**Results of a calculation of density and volume per atom for crystals that contain gallium**

In a series of VASP 6.6.1 calculations with PBEsol, the density and volume per atom were determined for 15 crystals that contain gallium, and the table summarizes the outcome. It should be kept in mind that such calculations cannot tell whether each of these crystals can be made, and several are known only on paper.

| crystal | density (g/cm³) | volume per atom (Å³) |
|---|---|---|
| AlGa4P5 (I-4m2) | 3.795 | 20.160 |
| ZnGa2S4 (Ama2) | 3.871 | 20.412 |
| CaGa2 (I4_1/amd) | 4.513 | 22.020 |
| Ga3BSbP3 (P3m1) | 4.595 | 19.633 |
| Sc3GaN4 (C2/c) | 5.006 | 10.807 |
| Y2GaInSe6 (P-6m2) | 5.154 | 26.942 |
| GaSn (wurtzite) | 5.659 | 27.647 |
| LuGaAsP (Pmm2) | 5.710 | 25.491 |
| CsGa7 (R-3m) | 5.711 | 22.570 |
| GaFeO3 (R3c) | 5.779 | 9.975 |
| Ga4AsN3 (R3m) | 5.997 | 13.700 |
| Ga2BiSb (P-4m2) | 6.482 | 30.115 |
| ScNbGa2 (Pmm2) | 6.490 | 17.738 |
| Al2GaIn5Sb8 (Cm) | 6.883 | 25.210 |
| V3Ga2N (P4_132) | 7.313 | 11.591 |

Sorting the crystals by density does not bring their volume per atom into any recognizable order. The density follows from two quantities: the mean atomic mass in u, divided by the volume per atom in Å³, and multiplied by 1.6605 to convert the result to g/cm³. The density spans a range from 3.795 g/cm³ for AlGa4P5 up to 7.313 g/cm³ for V3Ga2N. If only the 3 crystals that contain phosphorus are considered, the average density is 4.700 g/cm³, whereas the other crystals give an average of 5.738 g/cm³. With density values of 5.710 g/cm³ and 5.779 g/cm³, LuGaAsP and GaFeO3 are nearly equal in this respect, while their volume per atom values, 25.491 Å³ and 9.975 Å³, are clearly apart.